# Films with (110) faces, with computed mean nearest-neighbour distance and surface energy

Listed below are the mean nearest-neighbour distance and surface energy of 10 films with (110) faces. None of the values is taken from experiment: each was calculated with revPBE, with SIESTA used for the runs.

```
crystal        crystal structure    film  mean nearest-neighbour distance (Å)  surface energy (J/m²)
CuInS2(110)                I-42d   3.9 Å                               2.3670                   0.29
W(110)                       bcc   4.5 Å                               2.6273                   3.18
PdSn4(110)                  Ccce   8.6 Å                               2.7789                   0.45
BeTe(110)            zinc blende   5.9 Å                               2.4367                   0.43
AlNi(110)              CsCl type  12.3 Å                               2.4869                   1.65
TiO2(110)                   C2/m  10.7 Å                               1.8379                   0.49
TiN(110)               rock salt  10.4 Å                               2.0713                   2.61
LaMgAlAu(110)              F-43m  10.2 Å                               2.9815                   0.84
LiAg(110)              CsCl type  13.4 Å                               2.7624                   0.63
CdBiS2Br(110)               C2/m   7.8 Å                               2.6311                   0.20
```

At one end of the range lies LaMgAlAu(110), whose mean nearest-neighbour distance of 2.9815 Å is the largest in the table. At the other end lies TiO2(110), with 1.8379 Å. When the surface energy is compared with the mean nearest-neighbour distance, no consistent pattern is found for these crystals.